# Change in volume per atom and distance to the site's neighbours of point defects in crystals that contain tungsten

The table lists change in volume per atom and distance to the site's neighbours for 8 point defects in crystals that contain tungsten. All values were calculated with PET-OMat-S in UPET.

| crystal | crystal structure | defect | change in volume (%) | mean distance to neighbours (Å) |
|---|---|---|---|---|
| Ir3W | P6_3/mmc | V-doped, cell of 24 atoms | −0.8 | 2.7372 |
| Al5CuW2 | Cmmm | 12.5% Cr, +1.6% biaxial strain in the (110) plane | −0.2 | 2.8084 |
| HfWN2 | P-6m2 | Mo-doped, cell of 36 atoms | −0.1 | 2.1924 |
| TiWC2 | R-3m | B-doped, cell of 52 atoms | 0.3 | 2.1862 |
| RuWSi | P-62m | As-doped, cell of 27 atoms | 0.7 | 2.3770 |
| HfWO5 | Pmma | Nb-doped, cell of 28 atoms | 1.4 | 1.9928 |
| Zr2WMoO10 | Cm | 10% N | 2.2 | 1.8527 |
| WB2 | P6_3/mmc | 12.5% Al | 11.3 | 2.1492 |

Crystals with a larger distance to the site's neighbours mostly have a smaller change in volume per atom. The trend is not strict. Not every crystal fits. Al5CuW2 with 12.5% Cr has a larger distance to the site's neighbours than V-doped Ir3W (2.8084 Å against 2.7372 Å), but a larger change in volume per atom (−0.2 % against −0.8 %). Compare the two ends. Al5CuW2 with 12.5% Cr shows the largest distance to the site's neighbours, 2.8084 Å. Zr2WMoO10 with 10% N shows the smallest distance to the site's neighbours, 1.8527 Å. B-doped TiWC2 and WB2 with 12.5% Al have nearly the same distance to the site's neighbours, 2.1862 Å and 2.1492 Å. Their change in volume per atom differs clearly: 0.3 % against 11.3 %.